In the table, 12 crystals of space group Cmmm are listed together with their mean nearest-neighbour distance and maximum atomic spin moment, obtained from PBEsol calculations performed in VASP 6.6.1.

<table>
<tr><th>crystal</th><th>mean nearest-neighbour distance (Å)</th><th>max. spin moment of an atom (μB)</th></tr>
<tr><td>MnFe2Ni2Pt3</td><td>2.5879</td><td>3.187</td></tr>
<tr><td>Mn3Zn4Ag</td><td>2.6040</td><td>3.009</td></tr>
<tr><td>Mn3Zn4Au</td><td>2.6136</td><td>2.988</td></tr>
<tr><td>Mn3Zn4Ni</td><td>2.5619</td><td>2.973</td></tr>
<tr><td>Mn3Zn4Cu</td><td>2.5683</td><td>2.837</td></tr>
<tr><td>MnFeNi2</td><td>2.4706</td><td>2.803</td></tr>
<tr><td>ZrMnGa2</td><td>2.6742</td><td>2.729</td></tr>
<tr><td>VAsF</td><td>2.1557</td><td>2.131</td></tr>
<tr><td>Co3Cu2Pt</td><td>2.4303</td><td>1.631</td></tr>
<tr><td>HfTi2MoO8</td><td>1.9792</td><td>1.288</td></tr>
<tr><td>ZrRu2Pb3O9</td><td>2.1173</td><td>1.210</td></tr>
<tr><td>ZrFeH2</td><td>1.9146</td><td>0.281</td></tr>
</table>

In general, the mean nearest-neighbour distance is larger where the maximum atomic spin moment is larger. This does not hold for MnFe2Ni2Pt3 compared with ZrMnGa2. With a larger maximum atomic spin moment, 3.187 μB versus 2.729 μB, MnFe2Ni2Pt3 nonetheless has a smaller mean nearest-neighbour distance, 2.5879 Å versus 2.6742 Å.